# Table of maximum zone-centre phonon frequency without LO shift, shear modulus and Poisson's ratio for crystals of space group P4/mmm

Below are 11 crystals of space group P4/mmm. For each, the table gives maximum zone-centre phonon frequency without LO shift, shear modulus and Poisson's ratio as calculated with PET-OMat-S in UPET 0.3.1.

| crystal | max. phonon at Γ, no LO shift (cm⁻¹) | shear modulus (GPa) | Poisson's ratio |
|---|---|---|---|
| TaNbSi2 | 359 | 42.24 | 0.367 |
| Fe5Co4Ni | 268 | 54.18 | 0.354 |
| TaAlCu2 | 280 | 64.43 | 0.314 |
| MnFe2PdPt2 | 236 | 69.76 | 0.312 |
| Mn2Ni9Pt | 280 | 87.06 | 0.295 |
| Re3MoO12 | 1040 | 107.47 | 0.294 |
| Al5Co4Pt | 389 | 90.52 | 0.282 |
| Sr2HfCrO6 | 755 | 92.46 | 0.254 |
| AlGeAsSe | 148 | 42.41 | 0.251 |
| FeSi2 | 533 | 112.30 | 0.234 |
| ZrVC2 | 698 | 163.84 | 0.219 |

For maximum zone-centre phonon frequency without LO shift, the top value is 1040 cm⁻¹, for Re3MoO12. The bottom value is 148 cm⁻¹, for AlGeAsSe. The maximum zone-centre phonon frequency without LO shift follows the shear modulus in most cases. A higher shear modulus tends to mean a higher maximum zone-centre phonon frequency without LO shift. MnFe2PdPt2 goes against this: its shear modulus is higher than that of TaNbSi2 (69.76 GPa against 42.24 GPa), yet its maximum zone-centre phonon frequency without LO shift is lower (236 cm⁻¹ against 359 cm⁻¹). Split the table by whether the crystals contain aluminium. The 3 that do have a mean maximum zone-centre phonon frequency without LO shift of 272 cm⁻¹. The others average 521 cm⁻¹.

Whether each crystal can be made is not shown by calculations like these. Some may exist only on paper.